# Films with (110) faces: ionisation energy, electron affinity and minimum direct gap

Here are calculated ionisation energy, electron affinity and minimum direct gap for 13 films with (110) faces. The calculations were done with PBE in SIESTA 5.4.2. All structures come from an earlier relaxation with PBEsol.

| crystal | crystal structure | film | ionisation energy (eV) | electron affinity (eV) | minimum direct gap (eV) |
|---|---|---|---|---|---|
| LuAuSn(110) | half-Heusler | 4.6 Å | 3.58 | 3.2 | 0.5 |
| HfGeTe4(110) | Cmc2_1 | 7.7 Å | 4.72 | 4.1 | 0.6 |
| CdGeAs2(110) | I-42d | 4.2 Å | 5.21 | 4.2 | 1.0 |
| SrTe(110) | rock salt | 7.0 Å | 3.35 | 2.3 | 1.1 |
| AlSb(110) | zinc blende | 15.2 Å | 4.65 | 4.1 | 1.2 |
| Pb4Se3S(110) | P4/mmm | 6.0 Å | 4.35 | 3.0 | 1.4 |
| AlGa2N3(110) | – | 10 Å, Al at the surface | 5.47 | 3.6 | 2.0 |
| SiGe(110) | zinc blende | 3.9 Å, H-capped | 4.97 | 2.7 | 2.3 |
| Li4PC2N3(110) | Amm2 | 8.0 Å | 4.83 | 1.7 | 3.1 |
| AlGaO3(110) | C2/m | 5.8 Å | 7.06 | 4.0 | 3.2 |
| Na3Li3I2Cl4(110) | P2/m | 3.5 Å | 6.12 | 2.1 | 4.0 |
| HfSiO4(110) | I4_1/amd | 7.0 Å | 7.75 | 3.5 | 4.3 |
| MgZnHF3(110) | Cmcm | 4.5 Å | 7.89 | 1.6 | 6.3 |

Minimum direct gap ranges from 0.5 eV for LuAuSn(110) up to 6.3 eV for MgZnHF3(110). On the whole, ionisation energy rises with minimum direct gap in this table, with some exceptions. Pb4Se3S(110) does not fit the trend. Compared with CdGeAs2(110), its minimum direct gap is larger (1.4 eV against 1.0 eV), while its ionisation energy is lower (4.35 eV against 5.21 eV). A further case is SrTe(110) compared with HfGeTe4(110). Its minimum direct gap is larger (1.1 eV versus 0.6 eV), and still the ionisation energy comes out lower for SrTe(110), at 3.35 eV against 4.72 eV for HfGeTe4(110).